Calculated values of formation energy and lattice parameter a are tabulated for 7 crystals with the rock-salt structure. The method is PW91 and the program Quantum ESPRESSO.

```json
[
  {"crystal": "TiN", "formation energy (eV/atom)": -1.804, "a (Å)": 4.25},
  {"crystal": "NbN", "formation energy (eV/atom)": -1.028, "a (Å)": 4.42},
  {"crystal": "TaN", "formation energy (eV/atom)": -0.899, "a (Å)": 4.42},
  {"crystal": "PbSe", "formation energy (eV/atom)": -0.581, "a (Å)": 6.20},
  {"crystal": "PbS", "formation energy (eV/atom)": -0.574, "a (Å)": 6.00},
  {"crystal": "PbTe", "formation energy (eV/atom)": -0.419, "a (Å)": 6.56},
  {"crystal": "GeTe", "formation energy (eV/atom)": -0.075, "a (Å)": 6.01}
]
```

Crystals with a larger lattice parameter a mostly have a higher formation energy as well. Compare PbSe with PbS: the lattice parameter a is 6.20 Å and 6.00 Å respectively, so PbSe has the larger lattice parameter a, yet its formation energy is lower (-0.581 eV/atom against -0.574 eV/atom). At 6.56 Å, the lattice parameter a of PbTe is the largest in the table. That of TiN, 4.25 Å, is the smallest.